The table lists minimum direct gaps for 11 crystals that contain aluminium, calculated with r2SCAN0 in VASP 6.6.1. These calculations start from structures that had already been relaxed with r2SCAN. The mean atomic mass is not a result of the calculations. It follows directly from the formula.

| crystal | structure | minimum direct gap (eV) | mean atomic mass (u) |
|---|---|---|---|
| AlGaInAs3 | P3m1 | 1.924 | 72.7 |
| Al4SbAs2P | P-42m | 2.056 | 51.3 |
| Al5Sb2As2P | R3m | 2.197 | 55.9 |
| SrAl2P2 | P6_3/mmc | 2.847 | 40.7 |
| Al3InAs4 | P-43m | 3.027 | 61.9 |
| AlIn2N3 | C2/m | 3.441 | 49.8 |
| Sc2AlN3 | P-3m1 | 4.065 | 26.5 |
| ScAlN2 | Cm | 4.907 | 25.0 |
| LuSc2AlO6 | P-6m2 | 6.364 | 38.8 |
| AlN | rock salt | 8.472 | 20.5 |
| ScAl3O6 | R-3 | 8.475 | 22.2 |

ScAl3O6 tops the table in minimum direct gap with 8.475 eV, while AlGaInAs3 comes last with 1.924 eV. There is a tendency for the mean atomic mass to be lower in crystals whose minimum direct gap is larger. Al3InAs4 and Al4SbAs2P go against this. The minimum direct gap is 3.027 eV for Al3InAs4 and 2.056 eV for Al4SbAs2P, while the mean atomic mass is 61.9 u for Al3InAs4 and 51.3 u for Al4SbAs2P, so Al3InAs4 has the higher mean atomic mass despite its larger minimum direct gap. Averaged over the 4 crystals that contain arsenic, the minimum direct gap is 2.301 eV, against 5.510 eV for the rest.